### Effective hole mass, formation energy and effective electron mass across a set of crystals that contain boron

Using PBE in VASP 6.6.1, effective hole mass, formation energy and effective electron mass were calculated for 7 crystals that contain boron, and the table gives the results.

```
crystal             hole mass (mₑ)  formation energy (eV/atom)  electron mass (mₑ)
B8BiSb3As4 (I-4m2)           0.212                      0.3073               0.313
BPC2 (P222_1)                0.298                      0.1845               0.406
AlB5P6 (Cm)                  0.306                     −0.2910               0.316
Al6GaBAs8 (P-42m)            0.198                     −0.3483               0.171
Y3Al2BN6 (P3m1)              3.434                     −0.9264               0.258
YSc4B2N7 (Cm)                0.904                     −1.2268               1.247
LiSiBO4 (I-4)                2.322                     −2.5891               0.566
```

At the top of the range, B8BiSb3As4 reaches a formation energy of 0.3073 eV/atom. At the bottom stands LiSiBO4 with −2.5891 eV/atom. A tendency is clear: where the formation energy is higher, the effective hole mass is mostly smaller. Against the trend, the effective hole mass of BPC2 (0.298 mₑ) is larger than that of Al6GaBAs8 (0.198 mₑ), even though the formation energy of BPC2 is higher, 0.1845 eV/atom against −0.3483 eV/atom.